Crystals that contain gallium, with formation energy, volume per atom and density

For each of 8 crystals that contain gallium, formation energy, volume per atom and density are given. These were obtained with SevenNet-l3i5, run in SevenNet.

| crystal | structure | formation energy (eV/atom) | volume per atom (Å³) | density (g/cm³) |
|---|---|---|---|---|
| AlGa3Ag4S8 | C2 | -0.579 | 22.069 | 4.346 |
| YGaCu2O4 | Imm2 | -1.785 | 13.461 | 5.393 |
| AlGa2InP4 | C2 | -0.427 | 22.149 | 3.797 |
| GaNi2Bi | Pmc2_1 | -0.096 | 16.704 | 9.844 |
| LaGa2BiO6 | P4/mmm | -1.970 | 11.925 | 8.123 |
| ScGa3N4 | Pm-3m | -0.476 | 10.376 | 6.205 |
| NaLiGa2Te4 | I-4 | -0.604 | 33.231 | 4.246 |
| Al2Ga3As2P3 | Imm2 | -0.467 | 21.818 | 3.850 |

A tendency is seen: as the density rises, the volume per atom mostly falls. The trend is not followed by GaNi2Bi and ScGa3N4. The density of GaNi2Bi is higher (9.844 g/cm³, against 6.205 g/cm³ for ScGa3N4), while the volume per atom of GaNi2Bi, at 16.704 Å³, is larger than the 10.376 Å³ of ScGa3N4.

GaNi2Bi has the larger volume per atom but is still denser than ScGa3N4. Its atoms are heavier on average (99.02 u against 38.77 u), and density is mean atomic mass over volume per atom. That explains the difference. The mean density is 3.998 g/cm³ for the 3 crystals that contain aluminium and 6.762 g/cm³ for all others. Of all entries, GaNi2Bi has the highest density (9.844 g/cm³) and AlGa2InP4 the lowest (3.797 g/cm³).